The table lists the elastic constant C12, maximum zone-centre phonon frequency without LO shift, minimum optical phonon frequency and linear thermal expansion coefficient at 300 K of 15 crystals of space group I4/mcm, all calculated with PBEsol in VASP.

| crystal | C12 (GPa) | max. phonon at Γ, no LO shift (cm⁻¹) | min. optical phonon at Γ (cm⁻¹) | linear thermal expansion at 300 K (×10⁻⁶/K) |
|---|---|---|---|---|
| InTlTe2 | 17.70 | 183 | 25.57 | 28.1 |
| KInTe2 | 12.45 | 184 | 46.62 | 27.5 |
| CsInSe2 | 9.63 | 224 | 47.00 | 26.9 |
| KInSe2 | 11.99 | 229 | 62.64 | 27.3 |
| Zr2Fe | 147.55 | 254 | 70.16 | 6.6 |
| Hf2Ge | 89.50 | 260 | 94.69 | 7.6 |
| Al2Cu | 77.29 | 324 | 145.65 | 14.8 |
| Ta2Co | 194.89 | 332 | 100.31 | 6.9 |
| Hf2Si | 95.57 | 355 | 108.20 | 6.9 |
| Ta2Si | 179.51 | 438 | 109.57 | 5.6 |
| Ni2B | 232.22 | 501 | 157.96 | 9.6 |
| Ta2Be | 127.27 | 584 | 95.98 | 6.5 |
| KAuF4 | 17.61 | 587 | 49.94 | 35.9 |
| Cr2B | 188.79 | 667 | 19.85 | 6.0 |
| KHF2 | 25.15 | 1644 | 101.38 | 46.7 |

The table shows a tendency for the elastic constant C12 to drop as the linear thermal expansion coefficient at 300 K rises. Compare Ni2B and Ta2Be: the linear thermal expansion coefficient at 300 K is 9.6 ×10⁻⁶/K for Ni2B and 6.5 ×10⁻⁶/K for Ta2Be, while the elastic constant C12 is 232.22 GPa and 127.27 GPa. Against the tendency, the elastic constant C12 of Ni2B is higher. Averaged over the 4 crystals that contain potassium, the linear thermal expansion coefficient at 300 K is 34.4 ×10⁻⁶/K. The remaining crystals average 11.4 ×10⁻⁶/K. The linear thermal expansion coefficient at 300 K is largest for KHF2 at 46.7 ×10⁻⁶/K and smallest for Ta2Si at 5.6 ×10⁻⁶/K.